Table of densities of states near the Fermi level for crystals of two elements

This table gives calculated densities of states near the Fermi level for 11 crystals of two elements. The method is LDA, and the calculations were done in SIESTA 5.4.2. Relaxation of the structures was done earlier, using r2SCAN+rVV10. The mean atomic mass is given for reference. It is derived from the formula, not computed.

```
crystal  structure  DOS within 0.2 eV of the Fermi level (states/eV per atom)  mean atomic mass (u)
RuSe4         C2/m                                                      0.330                    83
Ge2Te3       P-31m                                                      0.410                   106
Si2C3          R3m                                                      0.151                    18
MnTe2       P6_3mc                                                      0.668                   103
CuO           Cmce                                                      0.826                    40
TiTe2       P6_3mc                                                      0.521                   101
VTe2        P6_3mc                                                      0.819                   102
SnTe2       P6_3mc                                                      0.481                   125
CdSe          Cmcm                                                      0.074                    96
NiSe2     P6_3/mmc                                                      0.594                    72
NiSe2    CdI2 type                                                      0.487                    72
```

The mean atomic mass does not follow the density of states near the Fermi level in any consistent way here.